Crystals of three elements: minimum direct gaps

Calculated minimum direct gaps are given for 11 crystals of three elements. The calculations used PBEsol+U and were run in Quantum ESPRESSO. The input structures were relaxed with PBEsol prior to this work. Mean atomic masses in the table are derived from the formulae, not from the calculations.

| crystal | structure | mean atomic mass (u) | minimum direct gap (eV) |
|---|---|---|---|
| CaIn2Te4 | I-4 | 111.4 | 1.3 |
| ZnCdTe2 | P3m1 | 108.2 | 0.8 |
| Cd2SeS | P3m1 | 84.0 | 0.6 |
| CdZnS2 | P3m1 | 60.5 | 1.4 |
| La2ZnO4 | I4/mmm | 58.2 | 2.9 |
| InCuO2 | R-3m | 52.6 | 1.4 |
| HfTiO4 | P6_3 | 48.4 | 4.4 |
| TaVO5 | P2/m | 44.6 | 1.5 |
| CdFe2O4 | I4_1/amd | 41.2 | 1.6 |
| TiGeO4 | P6_3 | 30.7 | 4.6 |
| TiSiO4 | I-4 | 23.3 | 4.5 |

In general, the mean atomic mass is lower where the minimum direct gap is larger. The relation is a tendency, not a rule. A counterexample is CaIn2Te4 against Cd2SeS: its minimum direct gap is larger (1.3 eV against 0.6 eV), but its mean atomic mass of 111.4 u is higher than the 84.0 u of Cd2SeS. Averaged over the 3 crystals that contain titanium, the minimum direct gap is 4.5 eV, against 1.4 eV for the remaining crystals.